### Densities of states near the Fermi level across crystals that contain lead

I ran RPBE calculations in GPAW 26.7.0 for 8 crystals that contain lead. The table gives their densities of states near the Fermi level. Before these calculations, the structures were relaxed with r2SCAN. The mean atomic mass is simply taken from the composition.

| crystal | structure | mean atomic mass (u) | DOS within 0.2 eV of the Fermi level (states/eV per atom) |
|---|---|---|---|
| BaAl2PbO6 | P4/mmm | 49 | 0.50 |
| PtPb | NiAs type | 201 | 0.49 |
| SrNb2PbO6 | I-42m | 58 | 0.34 |
| TaPbS2 | P6_3/mmc | 113 | 0.33 |
| PbSbS2 | P6_3/mmc | 98 | 0.31 |
| SiSn2Pb5 | P3m1 | 163 | 0.27 |
| GeSn2Pb3 | Cm | 155 | 0.19 |
| Al2SnPbO6 | R32 | 48 | 0.05 |

The density of states near the Fermi level of BaAl2PbO6 is the highest here, 0.50 states/eV per atom. The density of states near the Fermi level of Al2SnPbO6 is the lowest, 0.05 states/eV per atom. In this set, the mean atomic mass doesn't follow the density of states near the Fermi level in any clear direction. Split the table by whether the crystals contain tin. The 3 that do average 0.17 states/eV per atom in density of states near the Fermi level, the others 0.39 states/eV per atom.